# Computed volume per atom, minimum direct gap, maximum zone-centre phonon frequency without LO shift and minimum optical phonon frequency of crystals that contain iodine

The following volume per atom, minimum direct gap, maximum zone-centre phonon frequency without LO shift and minimum optical phonon frequency of 12 crystals that contain iodine were calculated with VASP 6.6.1 at the r2SCAN level.

| crystal | structure | volume per atom (Å³) | minimum direct gap (eV) | max. phonon at Γ, no LO shift (cm⁻¹) | min. optical phonon at Γ (cm⁻¹) |
|---|---|---|---|---|---|
| CsRbI2 | P-3m1 | 54.766 | 4.38 | 81.43 | 45.2 |
| Cs2SnI6 | Fm-3m | 46.127 | 0.46 | 158.23 | 12.0 |
| SrCaAsI | Pmm2 | 44.669 | 1.43 | 240.20 | 37.1 |
| BaIBr | half-Heusler | 43.927 | 4.56 | 92.98 | 78.6 |
| KCdI3 | cubic perovskite | 41.995 | 0.67 | 114.91 | −33.8 |
| K2PtI3Br | Amm2 | 40.134 | 1.37 | 200.80 | 32.1 |
| CsGeI2Br | Pmmm | 39.395 | 2.02 | 135.77 | −118.4 |
| AgI | wurtzite | 35.481 | 1.83 | 115.82 | 18.0 |
| Mg4PI5 | P-62m | 34.934 | 1.99 | 390.63 | −133.3 |
| Ag2PtI3Br | Amm2 | 31.153 | 0.83 | 226.26 | −60.5 |
| MgScSe2I | I-4m2 | 29.664 | 2.31 | 291.65 | 34.3 |
| KAs4IO6 | P6/mmm | 18.750 | 3.50 | 794.89 | 42.4 |

KAs4IO6 has the highest maximum zone-centre phonon frequency without LO shift in the table (794.89 cm⁻¹), and CsRbI2 has the lowest maximum zone-centre phonon frequency without LO shift (81.43 cm⁻¹). Crystals with a higher maximum zone-centre phonon frequency without LO shift mostly have a smaller volume per atom, though not without exception. The tendency does not hold for SrCaAsI and AgI. With a higher maximum zone-centre phonon frequency without LO shift (240.20 cm⁻¹ against 115.82 cm⁻¹), SrCaAsI still has a larger volume per atom (44.669 Å³ against 35.481 Å³). Where the phonon table shows a negative frequency, the frequency is imaginary. This indicates that the crystal is not stable in the listed structure.